## Table: density of states near the Fermi level and maximum atomic spin moment of films with (0001) faces

The following table covers 15 films with (0001) faces. It shows their calculated density of states near the Fermi level and maximum atomic spin moment, obtained with PBE in Quantum ESPRESSO.

| crystal | crystal structure | film | DOS within 0.2 eV of the Fermi level (states/eV per atom) | max. spin moment of an atom (μB) |
|---|---|---|---|---|
| Mg3Ni2O5(0001) | – | 11 Å, Ni at the surface | 0.42 | 1.5 |
| Mg2MnAu(0001) | – | 8 Å, Mn at the surface | 0.51 | 4.1 |
| Fe3CoPt(0001) | – | 8 Å, Pt at the surface | 0.85 | 2.9 |
| Co(0001) | – | 14 Å, Co at the surface | 0.90 | 1.8 |
| CoCuAu(0001) | – | 13 Å, Au at the surface | 0.95 | 1.8 |
| Fe3CoPd(0001) | – | 8 Å, Pd at the surface | 0.96 | 2.9 |
| Co3W(0001) | P6_3/mmc | 6.1 Å | 1.02 | 0.9 |
| MnFe3Co(0001) | – | 8 Å, Mn at the surface | 1.05 | 3.8 |
| Fe2Ni9Pt(0001) | P-3m1 | 18.6 Å | 1.14 | 3.1 |
| Fe2Ni2W(0001) | – | 8 Å, W at the surface | 1.15 | 2.5 |
| FeCo2(0001) | CdI2 type | 18.5 Å | 1.17 | 2.6 |
| Fe3Ni2(0001) | – | 8 Å, Fe at the surface | 1.37 | 3.0 |
| FeRu(0001) | – | 9 Å, Fe at the surface | 1.52 | 2.7 |
| FeTc(0001) | – | 9 Å, Fe at the surface | 1.82 | 2.9 |
| Ni(0001) | hcp | 12.3 Å | 2.05 | 0.7 |

Knowing the maximum atomic spin moment of a crystal here tells us little about its density of states near the Fermi level. The two are not clearly related. The density of states near the Fermi level is highest for Ni(0001) (2.05 states/eV per atom) and lowest for Mg3Ni2O5(0001) (0.42 states/eV per atom).